Band gap and elastic constant C33 computed for a set of crystals of two elements

This table gives computed band gap and elastic constant C33 for 14 crystals of two elements. The calculations used rev-vdW-DF2 as implemented in Quantum ESPRESSO.

| crystal | structure | band gap (eV) | C33 (GPa) |
|---|---|---|---|
| WS2 | R3m | 0.979 | 47.9 |
| BN | wurtzite | 5.234 | 1021.6 |
| SiH | P-3m1 | 1.983 | 12.8 |
| AuCl | P4_2/ncm | 1.728 | 19.8 |
| PBr3 | P6_3 | 2.821 | 10.1 |
| HgCl | I4/mmm | 2.248 | 76.3 |
| ZrSe2 | CdI2 type | 0.208 | 38.5 |
| SiSe2 | I-42d | 2.215 | 42.1 |
| HC | P-3m1 | 3.530 | 28.6 |
| WTe2 | R3m | 0.814 | 40.2 |
| AuBr | P4_2/ncm | 1.389 | 20.7 |
| GaP | P-6m2 | 0.361 | 18.7 |
| LiCl | I4/mmm | 5.450 | 16.5 |
| HgI2 | P4_2/nmc | 0.948 | 15.4 |

The elastic constant C33 spans from 10.1 GPa for PBr3 to 1021.6 GPa for BN. The table gives no clear link between the elastic constant C33 and the band gap.